This table gives 9 crystals that contain oxygen and their density, shear modulus, volume per atom and band gap. All values come from r2SCAN+rVV10 calculations run in the unnamed plane-wave code.

| crystal | structure | density (g/cm³) | shear modulus (GPa) | volume per atom (Å³) | band gap (eV) |
|---|---|---|---|---|---|
| Al2O3 | R-3 | 3.813 | 142.82 | 8.88 | 6.89 |
| Sr2HfGeO6 | Fm-3m | 7.098 | 116.51 | 12.22 | 5.38 |
| Li2ZrWO6 | P4/m | 5.524 | 88.84 | 11.57 | 2.59 |
| SiPbO3 | Cmcm | 8.534 | 79.16 | 11.02 | 0.85 |
| MgPbO3 | R3c | 7.778 | 74.21 | 11.93 | 1.36 |
| Ca4SnPbO8 | P2/m | 5.489 | 66.02 | 13.27 | 2.51 |
| Pt2SeSO2 | Pm | 10.085 | 51.36 | 14.63 | 0.59 |
| BaO2 | I4/mmm | 5.744 | 41.60 | 16.32 | 2.63 |
| ZnO | P4_2/mnm | 5.527 | 32.57 | 12.22 | 1.16 |

The table shows a tendency. The higher the shear modulus, the smaller the volume per atom, in most cases. The tendency does not hold for Sr2HfGeO6 and SiPbO3. The shear modulus of Sr2HfGeO6 is higher: 116.51 GPa against 79.16 GPa. But its volume per atom is larger: 12.22 Å³ against 11.02 Å³. Pt2SeSO2 and ZnO likewise depart from the pattern. Although Pt2SeSO2 has a higher shear modulus (51.36 GPa versus 32.57 GPa), its volume per atom is larger (14.63 Å³ versus 12.22 Å³). Among these crystals, the shear modulus is highest for Al2O3 and lowest for ZnO. The values are 142.82 GPa and 32.57 GPa.